This memo reports band gap and mean nearest-neighbour distance for 10 crystals of space group I4_1/amd. All values come from PBEsol calculations in CP2K 2026.2.

```
crystal	band gap (eV)	mean nearest-neighbour distance (Å)
TaMo	0.00	2.7738
NaReO4	4.14	1.8332
LaSi2	0.00	2.6117
YAsO4	3.49	1.8180
LaPO4	5.43	1.7125
Si	0.00	2.4809
TiO2	2.03	1.9338
CeO2	1.84	2.2336
HfSnO4	2.45	1.9780
Ti2N	0.00	2.0333
```

For the 6 crystals that contain oxygen, the band gap averages 3.23 eV. The rest average 0.00 eV. In general, where the band gap is larger, the mean nearest-neighbour distance is smaller. Compare NaReO4 and YAsO4. The band gap of NaReO4 is larger, 4.14 eV against 3.49 eV, yet its mean nearest-neighbour distance of 1.8332 Å is larger than the 1.8180 Å of YAsO4.